Here are the calculated maximum zone-centre phonon frequency without LO shift, elastic constant C12 and lattice parameter a for 8 crystals with the half-Heusler structure, obtained with SevenNet-l3i5 in SevenNet 0.13.0.

| crystal | max. phonon at Γ, no LO shift (cm⁻¹) | C12 (GPa) | a (Å) |
|---|---|---|---|
| VCoSi | 358 | 198 | 5.45 |
| VNiP | 349 | 184 | 5.39 |
| TiAlCo | 345 | 115 | 5.87 |
| TaCoSi | 312 | 147 | 5.66 |
| NbCoSi | 290 | 151 | 5.66 |
| TiNiGe | 285 | 133 | 5.63 |
| AlCoAg | 224 | 123 | 5.93 |
| ThNiSn | 134 | 77 | 6.57 |

Of the crystals in the table, VCoSi has the highest maximum zone-centre phonon frequency without LO shift, 358 cm⁻¹, and ThNiSn the lowest maximum zone-centre phonon frequency without LO shift, 134 cm⁻¹. In most cases, the crystal with the higher maximum zone-centre phonon frequency without LO shift has the smaller lattice parameter a. Compare TiAlCo with TiNiGe: maximum zone-centre phonon frequency without LO shift 345 cm⁻¹ against 285 cm⁻¹, lattice parameter a 5.87 Å against 5.63 Å. The maximum zone-centre phonon frequency without LO shift of TiAlCo is higher, and still its lattice parameter a is larger. Down one group, with the rest of the formula fixed, the maximum zone-centre phonon frequency without LO shift has no consistent direction: VCoSi 358 cm⁻¹, NbCoSi 290 cm⁻¹, TaCoSi 312 cm⁻¹.